In this example, CP2K 2026.2 and rev-vdW-DF2 were used to calculate the densities of states near the Fermi level for 8 crystals that contain carbon, and the results are collected in the table below. Before these calculations, the crystal structures had been relaxed with r2SCAN. Strictly speaking, the mean atomic mass is not a result of these calculations but a value that follows from the formula.

```
crystal   structure  DOS within 0.2 eV of the Fermi level (states/eV per atom)  mean atomic mass (u)
HfTiNbC3       I4mm                                                       0.27                    59
HfVCN           R3m                                                       0.45                    64
MgTiInC       P-6m2                                                       0.31                    50
TiNb3CN3        R3m                                                       0.36                    48
NbMo3CN3       P3m1                                                       0.32                    54
ZrNbCN          R3m                                                       0.33                    53
ZrHfCN          R3m                                                       0.24                    74
Zr3C2          R-3m                                                       0.42                    60
```

In this set of crystals, the mean atomic mass does not tell us much about the density of states near the Fermi level. The two show no clear connection. The highest density of states near the Fermi level belongs to HfVCN, at 0.45 states/eV per atom. At the other end sits ZrHfCN, whose density of states near the Fermi level of 0.24 states/eV per atom is the lowest in the table. Look at HfTiNbC3 next to Zr3C2. Both have about the same mean atomic mass (59 u against 60 u), but the density of states near the Fermi level is 0.27 states/eV per atom for HfTiNbC3 and 0.42 states/eV per atom for Zr3C2.